Using SevenNet 0.13.0, the volume per atom, formation energy and density of 12 crystals that contain lanthanum were calculated with SevenNet-l3i5. The results are set out in the table below. Note the difference in kind: the mean atomic mass comes from the formula, not from the calculations.

| crystal | mean atomic mass (u) | volume per atom (Å³) | formation energy (eV/atom) | density (g/cm³) |
|---|---|---|---|---|
| LaNi2Pt3 (Cmmm) | 140.26 | 17.32 | −0.634 | 13.4 |
| LaPt2B (P6_222) | 134.97 | 17.93 | −0.942 | 12.5 |
| La5Sb3 (P6_3/mcm) | 132.48 | 33.15 | −1.024 | 6.6 |
| LaLu2YO6 (P4/mmm) | 67.38 | 14.94 | −3.059 | 7.5 |
| LaYGa2S6 (P4/mmm) | 55.96 | 20.94 | −0.921 | 4.4 |
| LaLuSc2O6 (I-42m) | 49.98 | 12.85 | −3.399 | 6.5 |
| La2AlGaO6 (R-3) | 47.05 | 11.64 | −2.990 | 6.7 |
| LaLuAl2O6 (I-42m) | 46.38 | 10.58 | −3.281 | 7.3 |
| LaTi2TaO8 (I-4m2) | 45.30 | 13.40 | −2.960 | 5.6 |
| LiLaNb2O7 (I-4m2) | 40.33 | 14.12 | −2.744 | 4.7 |
| LaNb2AlO8 (C2) | 39.97 | 11.97 | −2.764 | 5.5 |
| LaBO3 (Pnma) | 39.54 | 12.63 | −3.110 | 5.2 |

- As a rule, though not always, the crystals whose volume per atom is larger are also those whose formation energy is higher.
- Not every pair fits, however. For La5Sb3 and LaNi2Pt3 the volume per atom is 33.15 Å³ and 17.32 Å³, and the formation energy is −1.024 eV/atom and −0.634 eV/atom, so the larger volume per atom here goes with the lower formation energy.
- Of all the crystals listed, LaNi2Pt3 has the highest formation energy (−0.634 eV/atom) and LaLuSc2O6 the lowest (−3.399 eV/atom).
- Averaged over the 8 crystals that contain oxygen, the formation energy is −3.038 eV/atom. Over the remaining crystals it is −0.880 eV/atom.